Calculated values of surface energy and mean nearest-neighbour distance follow for 13 films that contain indium. Method: SevenNet-0. Program: SevenNet.

| crystal | crystal structure | film | surface energy (J/m²) | mean nearest-neighbour distance (Å) |
|---|---|---|---|---|
| GaInAsN(11-20) | P3m1 | 3.6 Å | -0.06 | 2.11 |
| AlIn2As2N(100) | Imm2 | 7.7 Å | 0.29 | 2.29 |
| InAs(110) | zinc blende | 4.3 Å | 0.35 | 2.65 |
| In2Ag(100) | I4/mcm | 6.8 Å | 0.39 | 2.90 |
| VInO4(010) | P2/c | 17.2 Å | 0.46 | 1.86 |
| La3In(111) | Cu3Au type | 8.8 Å | 0.50 | 3.53 |
| LaIn3(111) | Cu3Au type | 8.3 Å | 0.55 | 3.28 |
| AlInCu2O4(010) | C2/m | 7.6 Å | 0.69 | 1.88 |
| InCuO2(11-20) | R-3m | 10.1 Å | 0.73 | 1.92 |
| InN(10-10) | wurtzite | 9.2 Å | 1.11 | 2.12 |
| Ti2InN3(10-10) | P-3m1 | 8.0 Å | 1.16 | 1.97 |
| ZrTiInN(11-20) | P-6m2 | 8.0 Å | 1.42 | 2.31 |
| YSc2In2N5(100) | C2/m | 9.5 Å | 1.56 | 2.21 |

There is no clear relation between the mean nearest-neighbour distance and the surface energy in this table. AlIn2As2N(100) and ZrTiInN(11-20) have nearly the same mean nearest-neighbour distance (2.29 Å and 2.31 Å) but clearly different surface energy: 0.29 J/m² against 1.42 J/m².